The net spin moment per atom and mean nearest-neighbour distance of 11 crystals that contain manganese were determined by PBEsol calculations in the unnamed plane-wave code and are presented below.

```
crystal            net moment per atom (μB)  mean nearest-neighbour distance (Å)
MnMo (P4/mmm)                           0.0                                2.564
MnGaRu2 (Heusler)                       0.0                                2.555
Mn3Ga (Pm-3n)                           0.2                                2.296
BaMnF6 (Fm-3m)                          0.4                                1.900
Mn3FeCo4B4 (Amm2)                       0.8                                2.103
LaYMn2O6 (P-3m1)                        0.8                                1.989
MnBiO3 (R3c)                            0.8                                2.045
MnSeO4 (Cmcm)                           0.8                                1.729
Mn3Sn (P6_3/mmc)                        1.2                                2.494
Mn3FeNiPd3 (Imm2)                       2.0                                2.598
MnFe4Co3 (Im-3m)                        2.2                                2.427
```

The mean nearest-neighbour distance of MnMo (2.564 Å) is close to that of Mn3FeNiPd3 (2.598 Å), whereas their net spin moment per atom values, 0.0 μB and 2.0 μB, are distinctly different. For the crystals listed, the net spin moment per atom shows no evident dependence on the mean nearest-neighbour distance. Separating the 3 crystals that contain iron from the rest gives mean net spin moment per atom values of 1.7 μB and 0.5 μB, respectively.